The surface energy and mean nearest-neighbour distance of films that contain phosphorus, as calculated

Here are 16 films that contain phosphorus with their surface energy and mean nearest-neighbour distance, calculated with PET-OMat-S using UPET.

```
crystal	crystal structure	film	surface energy (J/m²)	mean nearest-neighbour distance (Å)
TaVP2(010)	Imm2	4.9 Å	2.549	2.385
TaNbP2(100)	Imm2	6.6 Å	2.531	2.475
CrFeBP(100)	Pmn2_1	6.8 Å	1.747	2.109
LaRu2P2(101)	I4/mmm	3.8 Å	1.487	2.432
Sr2InPO6(110)	Fm-3m	10.9 Å	1.395	1.958
BaMn2P2(101)	I4/mmm	7.3 Å	1.067	2.452
LaNi2P2(100)	I4/mmm	8.0 Å	1.036	2.358
AlB2P3(11-20)	P3m1	5.1 Å	1.002	2.005
FeP4(001)	C2/c	8.2 Å	0.845	2.186
Al2AsP(11-20)	R3m	7.9 Å	0.765	2.375
Al3Ga2As3P2(100)	Imm2	6.0 Å	0.751	2.397
Ga5As4P(11-20)	R3m	6.0 Å	0.609	2.443
Ga5As3P2(11-20)	R3m	8.0 Å	0.594	2.405
AlGa2AsP2(010)	Imm2	3.9 Å	0.572	2.331
Ga4SbAs2P(010)	Cm	8.2 Å	0.497	2.447
Al2Ga2P3Cl3(100)	C2	5.1 Å	0.455	2.375
```

I can't see any clear relation between the surface energy and the mean nearest-neighbour distance in this table. The highest surface energy belongs to TaVP2(010) (2.549 J/m²), while Al2Ga2P3Cl3(100) has the lowest (0.455 J/m²).